**Films with (110) faces compared by work function, surface energy and density of states near the Fermi level**

The following table gives work function, surface energy and density of states near the Fermi level for each of 11 films with (110) faces, as calculated at the PBEsol level in Quantum ESPRESSO 7.5.

```
crystal         crystal structure    film  work function (eV)  surface energy (J/m²)  DOS within 0.2 eV of the Fermi level (states/eV per atom)
CoNiRu2(110)                 Pmmm   8.4 Å                5.23                   2.52                                                      1.369
CsRb3(110)                  Fm-3m  12.0 Å                2.22                   0.09                                                      0.946
MgRh(110)               CsCl type   8.7 Å                4.31                   1.73                                                      0.915
AuPt(110)                  P4/mmm   7.9 Å                5.65                   1.70                                                      0.848
LaMg3(110)                  Fm-3m   7.9 Å                3.61                   0.92                                                      0.839
TiH2(110)                fluorite   6.2 Å                3.21                   1.92                                                      0.622
ScAlAg2(110)              Heusler   9.2 Å                4.07                   1.37                                                      0.543
Ni3Sn2Sb2(110)               C2/m  11.4 Å                4.50                   1.04                                                      0.480
ZrHf2CN2(110)                I4mm   4.5 Å                2.68                   1.88                                                      0.416
YSb(110)                rock salt  10.8 Å                4.06                   1.19                                                      0.337
TiTaNbC3(110)                I4mm   6.6 Å                3.63                   1.74                                                      0.231
```

The work function does not follow the density of states near the Fermi level in any evident way for this set of crystals. Among these crystals, CoNiRu2(110) has the highest density of states near the Fermi level (1.369 states/eV per atom), while TiTaNbC3(110) has the lowest (0.231 states/eV per atom). Although AuPt(110) and LaMg3(110) are very close in density of states near the Fermi level, at 0.848 states/eV per atom and 0.839 states/eV per atom, their values of the work function, 5.65 eV and 3.61 eV, are clearly apart.